**Crystals of space group Amm2, with calculated transverse speed of sound, formation energy and Young's modulus**

Listed below are 14 crystals of space group Amm2. For each, the transverse speed of sound, formation energy and Young's modulus were calculated with SevenNet-l3i5, using SevenNet 0.13.0.

| crystal | transverse speed of sound (km/s) | formation energy (eV/atom) | Young's modulus (GPa) |
|---|---|---|---|
| Zn4Te2SeS | 2.01 | -0.58 | 54 |
| CaTaNb2O6 | 2.50 | -2.23 | 110 |
| MgZnGe4O10 | 3.62 | -1.69 | 174 |
| KScSn2O6 | 3.10 | -1.94 | 128 |
| Ni4Pt2Si3 | 1.94 | -0.60 | 107 |
| Y2AlFe2Sb | 2.57 | -0.38 | 102 |
| Fe2CoNi3B6 | 3.40 | -0.29 | 220 |
| NiPd3Pt2Si3 | 1.83 | -0.71 | 105 |
| TaSbO5 | 3.18 | -2.02 | 174 |
| Mg5ZnAl2 | 1.86 | 0.00 | 25 |
| Mg14SiPb | 1.87 | 0.03 | 25 |
| Y2AlRe2Sb | 2.09 | -0.32 | 108 |
| MnFe6Co | 2.70 | -0.05 | 164 |
| ZrHf2NbO8 | 2.32 | -3.13 | 121 |

In most cases, the crystal with the higher Young's modulus also has the higher transverse speed of sound. Some pairs break this pattern. Y2AlRe2Sb and Y2AlFe2Sb go against this tendency. Y2AlRe2Sb has the higher Young's modulus of the two (108 GPa against 102 GPa). Yet its transverse speed of sound is lower (2.09 km/s against 2.57 km/s). Another exception is the pair of NiPd3Pt2Si3 and Zn4Te2SeS. NiPd3Pt2Si3 has the higher Young's modulus, with 105 GPa against 54 GPa. Yet the transverse speed of sound of NiPd3Pt2Si3 is lower, with 1.83 km/s against 2.01 km/s. Split the table by whether the crystals contain iron. The 3 that do have a mean Young's modulus of 162 GPa. The others average 103 GPa.